The table lists the transverse speed of sound and longitudinal speed of sound of 12 crystals that contain nitrogen, calculated with PBEsol in VASP.

\begin{tabular}{lrrr}
\hline
crystal & structure & transverse speed of sound (km/s) & longitudinal speed of sound (km/s) \\
\hline
V2WCN2 & P3m1 & 5.194 & 8.53 \\
InAlN2 & Pmc2\_1 & 3.797 & 7.02 \\
MoN & wurtzite & 2.717 & 6.73 \\
TiZnN2 & I-42d & 3.417 & 7.07 \\
YSc2InN4 & Pmmm & 4.487 & 7.71 \\
ZrPbN2 & R-3m & 3.237 & 5.58 \\
AlInB3N5 & Cm & 5.618 & 9.75 \\
TiN & NiAs type & 5.315 & 9.54 \\
Al2Ga3InN6 & R3 & 4.250 & 7.57 \\
TaMoN2 & Pmm2 & 4.056 & 7.19 \\
Sc2C3N6 & C2/m & 4.408 & 8.27 \\
Li6I3N & P-3m1 & 2.175 & 3.76 \\
\hline
\end{tabular}

Where the transverse speed of sound is higher, the longitudinal speed of sound is mostly higher too. InAlN2 and TiZnN2 do not fit. The transverse speed of sound is higher for InAlN2 (3.797 km/s against 3.417 km/s), while the longitudinal speed of sound of InAlN2 is lower (7.02 km/s against 7.07 km/s).